The table below lists the transverse speed of sound, density of states near the Fermi level and density of states at the Fermi level of 7 crystals of two elements, calculated with PBE in the unnamed plane-wave code.

```
crystal           transverse speed of sound (km/s)  DOS within 0.2 eV of the Fermi level (states/eV per atom)  DOS at the Fermi level (states/eV per atom)
VO2 (rutile)                                  5.04                                                        0.5                                         0.49
CdTe (rock salt)                              1.65                                                        0.4                                         0.52
WN (WC type)                                  3.22                                                        0.5                                         0.51
TiC (rock salt)                               6.07                                                        0.1                                         0.15
SiC (rock salt)                               7.03                                                        0.2                                         0.16
TiN (rock salt)                               5.94                                                        0.4                                         0.43
ZrN (rock salt)                               4.55                                                        0.3                                         0.35
```

SiC shows the highest transverse speed of sound in the set, 7.03 km/s, while the lowest transverse speed of sound, 1.65 km/s, is found for CdTe. In the majority of cases, the crystals of higher transverse speed of sound are those of lower density of states at the Fermi level. One departure from the trend concerns VO2 and ZrN. With 5.04 km/s against 4.55 km/s, VO2 has the higher transverse speed of sound, but its density of states at the Fermi level (0.49 states/eV per atom) is higher than that of ZrN (0.35 states/eV per atom).